The electron affinity, band gap and ionisation energy given here for 12 films with (11-20) faces are results of HSE06@PBE calculations carried out with GPAW. Structures relaxed beforehand with r2SCAN were used.

| crystal | crystal structure | film | electron affinity (eV) | band gap (eV) | ionisation energy (eV) |
|---|---|---|---|---|---|
| CsSbF6(11-20) | R-3 | 11.3 Å | 3.463 | 7.850 | 11.314 |
| AlInO3(11-20) | R3c | 7.7 Å | 4.448 | 3.318 | 7.766 |
| MgZnO2(11-20) | P3m1 | 9.8 Å | 3.304 | 3.870 | 7.173 |
| ZnCdSe2(11-20) | P3m1 | 10.3 Å | 3.918 | 2.395 | 6.312 |
| NaYS2(11-20) | R-3m | 4.0 Å | 2.147 | 4.139 | 6.285 |
| AlGaAsP(11-20) | P3m1 | 5.9 Å | 4.206 | 1.709 | 5.915 |
| MgHgTe2(11-20) | R3m | 4.6 Å | 3.262 | 2.641 | 5.903 |
| Al2SbP(11-20) | P3m1 | 18.4 Å | 3.632 | 1.293 | 4.925 |
| Na2PdC2(11-20) | P-3m1 | 8.9 Å | 2.993 | 1.642 | 4.635 |
| BaS(11-20) | NiAs type | 6.6 Å | 1.958 | 2.551 | 4.510 |
| NaLaO2(11-20) | R-3m | 5.4 Å | 1.328 | 3.111 | 4.439 |
| CaBe2As2(11-20) | P-3m1 | 7.7 Å | 2.312 | 2.103 | 4.415 |

An electron affinity of 4.448 eV is calculated for AlInO3(11-20), the largest value in the table. The smallest, 1.328 eV, belongs to NaLaO2(11-20). The ionisation energy mostly increases along with the electron affinity.

AlGaAsP(11-20) does not follow this tendency. Compared with CsSbF6(11-20), it has the larger electron affinity (4.206 eV against 3.463 eV), but the lower ionisation energy (5.915 eV against 11.314 eV). Al2SbP(11-20) is also an exception. Although a larger electron affinity is recorded for Al2SbP(11-20) than for NaYS2(11-20) (3.632 eV vs. 2.147 eV), a lower ionisation energy is obtained for it (4.925 eV vs. 6.285 eV). The 3 crystals that contain aluminium have a mean electron affinity of 4.095 eV, the others one of 2.743 eV.